### Computed lattice parameter b, density and lattice parameter a for crystals of space group Cmme that contain phosphorus

We computed the lattice parameter b, density and lattice parameter a of 6 crystals of space group Cmme that contain phosphorus at the PBE level in VASP, and the table gathers the values. The mean atomic mass is not produced by the calculations but is fixed by the formula.

```
crystal     b (Å)  density (g/cm³)  a (Å)  mean atomic mass (u)
BaNi2AsP  11.9143            6.107  5.734                  72.1
Cu3AsP     7.8698            5.906  7.629                  59.3
Cd3SbP     9.8836            5.900  8.225                  98.0
Cd3AsP     9.1876            5.702  8.782                  88.6
Zn3AsP     8.3979            5.054  8.014                  60.4
Mg3AsP     8.7691            2.597  8.528                  35.8
```

Broadly, where the mean atomic mass is higher, the lattice parameter b is larger too. Compare Cu3AsP and Mg3AsP. Cu3AsP has the higher mean atomic mass, 59.3 u against 35.8 u, yet the lattice parameter b of Cu3AsP, at 7.8698 Å, is smaller than the 8.7691 Å of Mg3AsP. At the top end of the lattice parameter b values sits BaNi2AsP with 11.9143 Å. At the bottom end is Cu3AsP with 7.8698 Å.